Calculated distance to the site's neighbours and maximum gap near the Fermi level of titanium-doped crystals

The table below lists the distance to the site's neighbours and maximum gap near the Fermi level of 8 titanium-doped crystals. All values were calculated with r2SCAN in VASP.

| crystal | crystal structure | defect | mean distance to neighbours (Å) | max. gap near the Fermi level (eV) |
|---|---|---|---|---|
| SnSeS | C2 | Ti-doped, cell of 24 atoms | 2.57 | 0.639 |
| Hf3N4 | I-43d | Ti-doped, cell of 28 atoms | 2.28 | 1.129 |
| Na3CaYSe4 | P-43m | Ti-doped, cell of 36 atoms | 2.55 | 1.652 |
| CrF3 | R-3c | Ti-doped, cell of 32 atoms | 1.92 | 1.863 |
| ZnS | P6_3mc | Ti-doped, cell of 36 atoms | 2.44 | 1.896 |
| ScIn3O6 | R3 | Ti-doped, cell of 40 atoms | 2.03 | 2.651 |
| Zr3HfO8 | Pmm2 | Ti-doped, cell of 24 atoms | 1.88 | 3.844 |
| Mg2SiSnO6 | R3 | Ti-doped, cell of 40 atoms | 1.98 | 4.027 |

The maximum gap near the Fermi level was largest for Ti-doped Mg2SiSnO6, at 4.027 eV, and smallest for Ti-doped SnSeS, at 0.639 eV. A tendency was apparent for the maximum gap near the Fermi level to be smaller in crystals whose distance to the site's neighbours was larger. This did not hold for Ti-doped ScIn3O6 and Ti-doped CrF3. The distance to the site's neighbours of Ti-doped ScIn3O6, 2.03 Å, exceeded that of Ti-doped CrF3, 1.92 Å, but the maximum gap near the Fermi level of Ti-doped ScIn3O6 was larger, at 2.651 eV against 1.863 eV. A mean maximum gap near the Fermi level of 3.507 eV was found for the 3 crystals that contain oxygen, and one of 1.436 eV for the rest.